**Summary of formation energy and lattice parameter a for crystals of space group P3m1 that contain tellurium**

Calculated values of formation energy and lattice parameter a are given below for 11 crystals of space group P3m1 that contain tellurium. All were obtained with AM05 in SIESTA.

| crystal | formation energy (eV/atom) | a (Å) |
|---|---|---|
| MgCd3Te2Se2 | -0.58 | 4.4711 |
| NaBiTeSe | -0.46 | 5.1256 |
| Zn2TeSe | -0.41 | 4.1604 |
| ZnCd3Te2Se2 | -0.40 | 4.4015 |
| Cd2TeSe | -0.39 | 4.4510 |
| MgHg2Te3 | -0.39 | 4.6608 |
| BeCd3Te2Se2 | -0.31 | 4.3021 |
| HgCdTe2 | -0.27 | 4.6302 |
| NaAsTeSe | -0.25 | 4.7122 |
| ZnHg2Te3 | -0.19 | 4.5725 |
| Hg2TeS | -0.17 | 4.4398 |

At the ends of the range of the lattice parameter a stand NaBiTeSe (5.1256 Å) and Zn2TeSe (4.1604 Å). The lattice parameter a and the formation energy do not appear to be related in any clear way here. If the table is divided, the 3 crystals that contain zinc give a mean lattice parameter a of 4.3781 Å, and the others give 4.5991 Å. Some of the crystals considered exist only on paper. Calculations of this kind do not settle whether all of them can be made.